# Volume per atom, effective hole mass and band gap computed for crystals of space group R3m

SIESTA 5.4.2 was used to calculate volume per atom, effective hole mass and band gap at the optB88-vdW level for 10 crystals of space group R3m, and the table reports the values obtained.

```
crystal     volume per atom (Å³)  hole mass (mₑ)  band gap (eV)
B7Sb3P4                    14.97             0.3           0.30
GeSb2Se4                   27.51             0.2           0.40
Zn4TeSe3                   24.71             0.2           0.44
InPO3                      12.21             0.8           0.58
GaInS2                     25.05             0.2           0.67
VCu3Se3S                   21.36             0.6           0.83
SiSnC2                     13.70             0.4           1.07
ZnTe                       29.08             0.2           1.23
TiSiC2                     12.05             1.4           1.29
Zn4CdSe2S3                 22.34             0.4           1.31
```

In general, where the volume per atom is larger, the effective hole mass is smaller. Compare VCu3Se3S (volume per atom 21.36 Å³, effective hole mass 0.6 mₑ) with SiSnC2 (volume per atom 13.70 Å³, effective hole mass 0.4 mₑ). Here the crystal with the larger volume per atom has the larger effective hole mass. Averaged over the 3 crystals that contain zinc, the volume per atom is 25.38 Å³. Averaged over the rest, it is 18.12 Å³. The volume per atom is almost equal for InPO3 (12.21 Å³) and TiSiC2 (12.05 Å³). The effective hole mass, however, differs clearly: 0.8 mₑ against 1.4 mₑ.